The following table gives the electron affinity, ionisation energy and minimum direct gap for 11 sheets that contain selenium. The values are results of LDA calculations run in CP2K. All calculations used structures that had previously been relaxed with r2SCAN+D3(BJ).

| crystal | form | electron affinity (eV) | ionisation energy (eV) | minimum direct gap (eV) |
|---|---|---|---|---|
| Bi2Sb2Te5Se | single layer | 4.729 | 5.40 | 1.0 |
| InSe | 2 layers | 4.849 | 5.75 | 1.0 |
| Mo5Te2Se8 | single layer | 3.924 | 5.33 | 1.4 |
| MoSeS | 3 layers | 4.175 | 5.22 | 1.5 |
| AgBiP2Se6 | 2 layers | 4.302 | 5.51 | 1.3 |
| ZrSn3Se8 | 2 layers | 5.991 | 6.19 | 0.2 |
| ScSiSe3 | 2 layers | 5.133 | 6.34 | 1.3 |
| AlIn3Se4 | single layer | 3.929 | 5.47 | 1.9 |
| ZrSeS | single layer | 5.569 | 6.09 | 0.6 |
| GaSe | 4 layers | 4.270 | 5.30 | 1.0 |
| Sb6Te7Se2 | single layer | 4.651 | 5.29 | 0.8 |

The highest ionisation energy in the table belongs to ScSiSe3 (6.34 eV), whereas the lowest ionisation energy is found for MoSeS (5.22 eV). Ordering the crystals by ionisation energy shows that the electron affinity mostly follows. Those with a higher ionisation energy usually have a larger electron affinity. The trend does not hold for all pairs. The ionisation energy of AlIn3Se4 is higher than that of Sb6Te7Se2 (5.47 eV against 5.29 eV), but its electron affinity is smaller (3.929 eV against 4.651 eV). Separating out the 3 crystals that contain tellurium gives a mean ionisation energy of 5.34 eV for this subset and 5.73 eV for the others.